Here we collect the maximum shift of a host atom, defect formation energy and gap between filled and empty levels of 8 oxygen vacancies in crystals that contain oxygen. Every value was calculated with PBE, using the unnamed plane-wave code.

| crystal | crystal structure | defect | max. shift of a host atom (Å) | defect formation energy (eV) | gap between filled and empty levels (eV) |
|---|---|---|---|---|---|
| CsInWMoO8 | P3m1 | O vacancy (site 4 of 4), cell of 35 atoms | 0.90 | 4.11 | 2.5 |
| ScGaO3 | Cm | O vacancy (next to 1 Ga and 2 Sc), cell of 29 atoms | 0.26 | 5.21 | 1.8 |
| ZrHfTi2O8 | I-4 | O vacancy (site 2 of 2), cell of 23 atoms | 0.21 | 5.46 | 0.5 |
| AlGa3O6 | R3 | O vacancy (site 1 of 2), cell of 39 atoms | 0.35 | 4.62 | 2.5 |
| LaYAl2O6 | Imm2 | O vacancy (site 2 of 3), cell of 59 atoms | 0.04 | 6.17 | 1.7 |
| Zn3CdO4 | P3m1 | O vacancy (site 3 of 8), cell of 47 atoms | 0.32 | 3.77 | 0.1 |
| MgZnO2 | Cm | O vacancy (site 2 of 8), cell of 31 atoms | 0.29 | 5.26 | 1.3 |
| SiO2 | Pna2_1 | O vacancy (site 1 of 2), cell of 23 atoms | 0.68 | 0.81 | 5.5 |

Of all the crystals in the table, the O vacancy in LaYAl2O6 has the highest defect formation energy at 6.17 eV, while the O vacancy in SiO2 has the lowest defect formation energy at 0.81 eV. If you sort the crystals by defect formation energy, the maximum shift of a host atom generally falls as you go, if not at every single step. The O vacancy in CsInWMoO8 goes against this: its defect formation energy is higher than that of the O vacancy in Zn3CdO4 (4.11 eV against 3.77 eV), yet its maximum shift of a host atom is larger (0.90 Å against 0.32 Å). Each defect is neutral, and its energy assumes that atoms are exchanged with the pure elements.